The table lists the bulk modulus, effective electron mass, maximum atomic spin moment and Young's modulus of 6 crystals that contain manganese, calculated with PBE in VASP 6.6.1.

| crystal | structure | bulk modulus (GPa) | electron mass (mₑ) | max. spin moment of an atom (μB) | Young's modulus (GPa) |
|---|---|---|---|---|---|
| MnF2 | P4_2/mnm | 86.18 | 0.53 | 4.545 | 74.78 |
| LiMnAsO4 | I-4 | 50.39 | 0.45 | 4.423 | 46.95 |
| MnCdS2 | P-3m1 | 76.05 | 0.84 | 4.314 | 57.70 |
| MnCdTe2 | Pmn2_1 | 38.61 | 1.12 | 4.293 | 32.26 |
| MgMnSe2 | P-4m2 | 46.74 | 1.56 | 4.166 | 40.50 |
| Sr2MnSnO6 | P-3m1 | 64.52 | 1.31 | 2.749 | 61.88 |

At 1.56 mₑ, the effective electron mass of MgMnSe2 is the largest in the set. The effective electron mass of LiMnAsO4, 0.45 mₑ, is the smallest. The effective electron mass mostly decreases as the maximum atomic spin moment increases, with some exceptions. One exception is MnF2 compared with LiMnAsO4. Its maximum atomic spin moment of 4.545 μB exceeds the 4.423 μB of LiMnAsO4, while its effective electron mass of 0.53 mₑ is larger than the 0.45 mₑ of LiMnAsO4.